**Results for films that contain platinum, surface energy and mean nearest-neighbour distance**

The table below lists surface energy and mean nearest-neighbour distance for 9 films that contain platinum, all calculated with SevenNet-l3i5 in SevenNet.

```
crystal,crystal structure,film,surface energy (J/m²),mean nearest-neighbour distance (Å)
Ni5Pt(100),C2/m,18.4 Å,2.204,2.496
Li2PtSb(110),F-43m,4.5 Å,0.458,2.607
FeNi4Pt2(11-20),R-3m,4.0 Å,1.798,2.339
VPtSi(110),half-Heusler,10.3 Å,1.410,2.472
CoCuPt(11-20),P3m1,4.0 Å,1.891,2.376
Pt2SiGe(100),Pmn2_1,9.1 Å,1.125,2.448
VPt2(010),Immm,5.7 Å,2.015,2.676
PtGe2(010),Pnnm,12.4 Å,0.846,2.508
PtRu2(010),Immm,3.8 Å,1.856,2.505
```

The highest surface energy in the table belongs to Ni5Pt(100) at 2.204 J/m², and the lowest to Li2PtSb(110) at 0.458 J/m². There's no obvious connection between surface energy and mean nearest-neighbour distance in these numbers.